**Table of lattice parameter a, formation energy and density for crystals with the wurtzite structure**

The calculations covered 16 crystals with the wurtzite structure. They were done in UPET with PET-MAD-S 1.6. The table records the lattice parameter a, formation energy and density for each.

| crystal | a (Å) | formation energy (eV/atom) | density (g/cm³) |
|---|---|---|---|
| ZnS | 3.8089 | -1.0217 | 4.126 |
| CuCl | 3.7591 | -0.5562 | 4.296 |
| InS | 3.8139 | -0.4072 | 4.583 |
| InP | 4.1636 | -0.3692 | 4.707 |
| LaTe | 4.8165 | -1.2608 | 4.828 |
| InSe | 4.0297 | -0.3845 | 5.212 |
| GaGe | 3.8028 | 0.1787 | 5.230 |
| ZnSe | 4.0008 | -0.8669 | 5.260 |
| ZnTe | 4.3090 | -0.5881 | 5.618 |
| GeC | 3.2208 | 0.3595 | 5.893 |
| BiSb | 5.3692 | 0.1644 | 6.722 |
| SnC | 3.5665 | 0.7302 | 6.755 |
| NbN | 3.1477 | -0.9234 | 6.786 |
| GePb | 4.4718 | 0.2488 | 7.211 |
| HgSe | 4.3718 | -0.2575 | 7.787 |
| WC | 3.1205 | 0.4244 | 12.966 |

Knowing the lattice parameter a did not help to predict the formation energy here. The two were not clearly related. Down one group of the periodic table, the lattice parameter a went up step by step: ZnS 3.8089 Å, ZnSe 4.0008 Å, ZnTe 4.3090 Å. The 3 crystals that contain carbon had a mean lattice parameter a of 3.3026 Å. The others averaged 4.1434 Å.